Table of effective electron mass and minimum direct gap for crystals that contain barium

For 6 crystals that contain barium, the table gives the effective electron mass and minimum direct gap as calculated with PBE+D3 in CP2K 2026.2. Before these calculations, the structures were relaxed with PBE. The mean atomic mass requires no calculation of the crystal. It follows from the formula alone.

| crystal | structure | electron mass (mₑ) | minimum direct gap (eV) | mean atomic mass (u) |
|---|---|---|---|---|
| BaZnPF | P4/nmm | 0.2 | 0.4 | 63.17 |
| BaSeS | Cc | 0.3 | 1.1 | 82.79 |
| BaSnO3 | R32 | 0.3 | 1.3 | 60.81 |
| BaZnNF | P4/nmm | 0.3 | 1.5 | 58.93 |
| BaMgC2O6 | R-3m | 1.0 | 4.2 | 28.17 |
| BaCa2F6 | Immm | 0.5 | 6.8 | 36.83 |

With 1.0 mₑ, BaMgC2O6 has the largest effective electron mass of all, while the effective electron mass of BaZnPF, 0.2 mₑ, is the smallest in the table. As a tendency, the minimum direct gap is larger in those crystals whose effective electron mass is larger. BaMgC2O6 and BaCa2F6 depart from this pattern. The effective electron mass is larger for BaMgC2O6 (1.0 mₑ) than for BaCa2F6 (0.5 mₑ), yet the minimum direct gap of BaMgC2O6, at 4.2 eV, is smaller than the 6.8 eV found for BaCa2F6.